### Net spin moment per atom, surface energy, work function and density of states near the Fermi level results for films with (010) faces

For 9 films with (010) faces, the net spin moment per atom, surface energy, work function and density of states near the Fermi level were calculated at the PBE level in VASP. The results are tabulated below.

```
crystal         crystal structure    film  net moment per atom (μB)  surface energy (J/m²)  work function (eV)  DOS within 0.2 eV of the Fermi level (states/eV per atom)
VGeO4(010)                   Cmmm   9.7 Å                       0.2                   0.36               5.411                                                       0.32
CrSb2(010)                   Pnnm  10.3 Å                       1.1                   0.78               4.668                                                       0.61
NbMn(010)                    Cmmm   4.5 Å                       0.4                   1.92               4.347                                                       1.12
MnCoP(010)                   Pnma   3.4 Å                       1.1                   2.06               4.475                                                       0.92
Fe3CoNiPd(010)               Amm2   7.4 Å                       1.9                   2.08               4.540                                                       1.07
FeCo(010)                    Cmmm   8.1 Å                       2.2                   2.27               4.857                                                       0.96
Fe3CoNi2(010)                C2/m   7.2 Å                       1.9                   2.35               4.599                                                       1.10
Co5NiRu(010)                   Cm   5.1 Å                       1.4                   2.40               4.437                                                       1.45
MnFe2(010)                   Cmmm   8.0 Å                       2.0                   2.54               4.761                                                       1.24
```

The density of states near the Fermi level was highest for Co5NiRu(010) (1.45 states/eV per atom) and lowest for VGeO4(010) (0.32 states/eV per atom). In most cases, the crystals with the higher surface energy also showed the higher density of states near the Fermi level. Against the tendency, FeCo(010) shows a higher surface energy than NbMn(010) (2.27 J/m² vs. 1.92 J/m²), while its density of states near the Fermi level is lower (0.96 states/eV per atom vs. 1.12 states/eV per atom).